## Data on crystals of the CsCl type: elastic constant C12 and mean nearest-neighbour distance

Listed here are 11 crystals of the CsCl type with their elastic constant C12 and mean nearest-neighbour distance, all calculated with revPBE using SIESTA 5.4.2.

```
crystal,C12 (GPa),mean nearest-neighbour distance (Å)
LaHg,47.5,3.38
NaBr,0.0,3.29
YZn,53.0,3.11
MoSb,100.6,2.91
TaNb,148.8,2.88
LiHg,27.9,2.85
WMo,179.2,2.76
ZnAu,118.0,2.75
FeMo,185.5,2.63
ZnCu,138.1,2.57
AlNi,125.8,2.52
```

Where the mean nearest-neighbour distance is larger, the elastic constant C12 is generally lower. One departure from the tendency involves TaNb and ZnAu. Although TaNb has the larger mean nearest-neighbour distance of the two, at 2.88 Å against 2.75 Å, its elastic constant C12 of 148.8 GPa is higher than the 118.0 GPa of ZnAu. The mean nearest-neighbour distance ranges from 2.52 Å for AlNi to 3.38 Å for LaHg. With mean nearest-neighbour distances of 2.88 Å and 2.85 Å, TaNb and LiHg are hardly distinguishable by mean nearest-neighbour distance, yet the elastic constant C12 is 148.8 GPa for the one and 27.9 GPa for the other.